# Results on bulk modulus, maximum zone-centre phonon frequency without LO shift and mean nearest-neighbour distance for crystals of two elements

For 12 crystals of two elements, the bulk modulus, maximum zone-centre phonon frequency without LO shift and mean nearest-neighbour distance have been calculated with GFN1-xTB, using tblite. The results are collected in the table below.

| crystal | bulk modulus (GPa) | max. phonon at Γ, no LO shift (cm⁻¹) | mean nearest-neighbour distance (Å) |
|---|---|---|---|
| BP (P-6m2) | 75.5 | 922.0 | 1.863 |
| BAs (P-6m2) | 73.7 | 866.7 | 1.930 |
| BP (wurtzite) | 162.8 | 788.8 | 1.979 |
| Ge5C3 (P-43m) | 120.6 | 512.7 | 2.127 |
| Ge4C (I-4m2) | 91.3 | 462.2 | 2.300 |
| Si9Sn (I-4m2) | 82.0 | 457.2 | 2.434 |
| Si7Ge5 (P3m1) | 77.6 | 425.0 | 2.451 |
| SiSn (P6_3mc) | 63.7 | 362.3 | 2.613 |
| SiSn (wurtzite) | 63.5 | 361.1 | 2.611 |
| SiGe7 (P-43m) | 70.4 | 305.4 | 2.487 |
| Ge7Sn5 (R3) | 67.0 | 259.0 | 2.523 |
| GaAs (zinc blende) | 55.8 | 213.1 | 2.501 |

The largest mean nearest-neighbour distance in the table belongs to SiSn (P6_3mc) (2.613 Å), the smallest to BP (P-6m2) (1.863 Å). Crystals with a higher maximum zone-centre phonon frequency without LO shift tend to have a smaller mean nearest-neighbour distance, although the relation is not strict. The comparison of SiSn (P6_3mc) with GaAs runs against this tendency. Although the maximum zone-centre phonon frequency without LO shift of SiSn (P6_3mc) is higher, at 362.3 cm⁻¹ compared with 213.1 cm⁻¹, its mean nearest-neighbour distance of 2.613 Å is larger than the 2.501 Å of GaAs.